The table lists the defect formation energy, outward shift of the neighbours and maximum shift of a host atom of 12 point defects in crystals that contain phosphorus. All values were calculated with PBEsol in VASP.

| crystal | crystal structure | defect | defect formation energy (eV) | mean outward shift of neighbours (Å) | max. shift of a host atom (Å) |
|---|---|---|---|---|---|
| SrPd2AsP | I4mm | As-on-P antisite, cell of 25 atoms | 0.2 | 0.15 | 0.175 |
| Al5Sb2P3 | I-4m2 | P vacancy (site 1 of 2), cell of 29 atoms | 3.8 | -0.27 | 0.441 |
| Al4AsP3 | Cm | As vacancy, cell of 31 atoms | 3.8 | -0.26 | 0.449 |
| Fe3PO7 | R3m | P-on-Fe antisite, cell of 33 atoms | -3.4 | -0.31 | 0.796 |
| NbPO5 | P4/nmm | P vacancy, cell of 27 atoms | 15.9 | -0.19 | 0.378 |
| Al2GaP3 | P3m1 | P vacancy (next to 4 Al), cell of 23 atoms | 3.9 | -0.18 | 0.387 |
| Al3P2N | P3m1 | Al vacancy (next to 3 N and 1 P), cell of 23 atoms | 4.5 | 0.24 | 0.419 |
| Al3In2As3P2 | R3m | In-on-As antisite (site 1 of 3), cell of 30 atoms | 2.4 | 0.10 | 0.353 |
| Al6InP7 | R3m | P vacancy (site 5 of 7), cell of 41 atoms | 4.1 | -0.22 | 0.412 |
| In4Sb2AsP | R3m | As vacancy, cell of 31 atoms | 1.9 | -0.35 | 1.180 |
| Ga4As3P | P-43m | Ga-on-P antisite, cell of 32 atoms | 2.2 | 0.05 | 0.052 |
| ZrTi3P2Te4 | – | Ti vacancy (site 2 of 3), sheet, cell of 19 atoms | 3.7 | 0.06 | 0.404 |

Of all the crystals, the As vacancy in In4Sb2AsP has the largest maximum shift of a host atom. It is 1.180 Å. At the other end stands the Ga-on-P antisite in Ga4As3P, with 0.052 Å. There is a trend. A larger maximum shift of a host atom tends to go with a smaller outward shift of the neighbours. The trend has exceptions. One is the Al vacancy in Al3P2N. Its maximum shift of a host atom is 0.419 Å, above the 0.378 Å of the P vacancy in NbPO5. But its outward shift of the neighbours, 0.24 Å, is larger than the -0.19 Å of the P vacancy in NbPO5.

Each defect is neutral. Its energy assumes that atoms are exchanged with the pure elements.